Calculated volume per atom and density of crystals of space group P4/mmm

Here are 15 crystals of space group P4/mmm, each with its volume per atom and density as calculated with PBE in VASP. As a rule, PBE overestimates volumes slightly and so underestimates densities slightly.

| crystal | volume per atom (Å³) | density (g/cm³) |
|---|---|---|
| ScSbSe3 | 26.33 | 5.09 |
| YBe2Al2Au | 18.14 | 5.46 |
| Cd2BiO2 | 21.52 | 7.19 |
| Ta | 21.18 | 14.19 |
| Be2Ag2BAs | 16.69 | 5.30 |
| CsNaP2 | 28.99 | 3.12 |
| CuF | 10.71 | 6.40 |
| SbTeS | 29.77 | 5.23 |
| GaSi2S2 | 32.05 | 1.97 |
| Zn3GeO | 15.32 | 6.17 |
| DyRhN2 | 11.57 | 10.53 |
| CeHf3O8 | 11.51 | 9.66 |
| In4PtSe | 26.60 | 7.63 |
| AlTe2 | 28.86 | 5.41 |
| Rh2Ru | 14.96 | 11.36 |

The volume per atom mostly goes down as the density goes up. Ta and CuF are an exception. Ta has a higher density than CuF (14.19 g/cm³ and 6.40 g/cm³), but a larger volume per atom (21.18 Å³ and 10.71 Å³). Ta has more room per atom than CuF, yet it is denser. Its atoms are simply heavier on average: 180.9 u for Ta, 41.3 u for CuF.